# Crystals of space group P6/mmm that contain cobalt: computed degree of spin polarisation near the Fermi level and lattice parameter c

This table holds 8 crystals of space group P6/mmm that contain cobalt. Its columns give the degree of spin polarisation near the Fermi level and lattice parameter c. All values came from PBEsol calculations in VASP.

```
crystal	degree of spin polarisation (%)	c (Å)
YCo5	76	3.894
LuCo5	76	3.896
GdCo5	75	3.905
ScCo5	74	3.914
LaCo5	79	3.925
AlCo	63	3.935
ThCo5	69	3.960
LuCo3Ag2	55	4.341
```

Lattice parameter c and degree of spin polarisation near the Fermi level tended to move in opposite directions. A larger lattice parameter c usually came with a lower degree of spin polarisation near the Fermi level. The tendency failed for LaCo5 and GdCo5. LaCo5 had a larger lattice parameter c (3.925 Å against 3.905 Å). But its degree of spin polarisation near the Fermi level of 79 % was higher than the 75 % of GdCo5. Down one group of the periodic table, the degree of spin polarisation near the Fermi level went up step by step: ScCo5 74 %, YCo5 76 %, LaCo5 79 %.